### Crystals of the Cu3Au type: calculated lattice parameter a and density

In the table, calculated values of the lattice parameter a and density are given for 12 crystals of the Cu3Au type. The calculations were performed with GPAW at the PBEsol+D4 level.

```
crystal  a (Å)  density (g/cm³)
Ti3Nb     4.06              5.9
Ni3Si     3.46              8.2
Co3W      3.54             13.5
AgPt3     3.92             19.1
TiCo3     3.53              8.5
MnPt3     3.85             18.6
Ag3Au     4.03             13.2
TiRh3     3.79             10.9
Al3Cu     3.87              4.1
Ni3Pt     3.59             13.3
NiPt3     3.81             19.3
In3Sb     4.67              7.6
```

For the crystals listed, the lattice parameter a does not follow the density in any evident way. When the crystals are divided according to whether they contain nickel, mean lattice parameters a of 3.62 Å (for the 3 that do) and 3.92 Å (for the others) are found.